We look at 11 crystals of space group Pmm2. Their longitudinal speed of sound and Poisson's ratio were calculated with MACE-MPA-0. The code was MACE.

```
crystal,longitudinal speed of sound (km/s),Poisson's ratio
BaSrHfTiO6,6.13,0.246
CrMo7N8,8.70,0.284
Ca2ScTaO6,5.84,0.296
MnCoPdPt,4.82,0.308
TaNbCo5Ru,5.89,0.309
FeNiPdPt,5.00,0.315
Zr2Pt2SiGe3,4.54,0.319
Hf2SeN,4.56,0.323
Co3Cu3Sn2,4.60,0.343
SnPbSeS,3.02,0.353
FeCuRe2,4.89,0.369
```

CrMo7N8 has the highest longitudinal speed of sound, at 8.70 km/s. SnPbSeS has the lowest, at 3.02 km/s. Compare Poisson's ratio and longitudinal speed of sound. In most cases, the crystal with the higher Poisson's ratio has the lower longitudinal speed of sound. FeCuRe2 and Zr2Pt2SiGe3 are one exception. The Poisson's ratio of FeCuRe2 is higher (0.369 against 0.319). But its longitudinal speed of sound is higher (4.89 km/s against 4.54 km/s). Compare also FeNiPdPt with MnCoPdPt. The Poisson's ratio is higher for FeNiPdPt (0.315) than for MnCoPdPt (0.308). The longitudinal speed of sound of FeNiPdPt (5.00 km/s) is nevertheless higher than that of MnCoPdPt (4.82 km/s).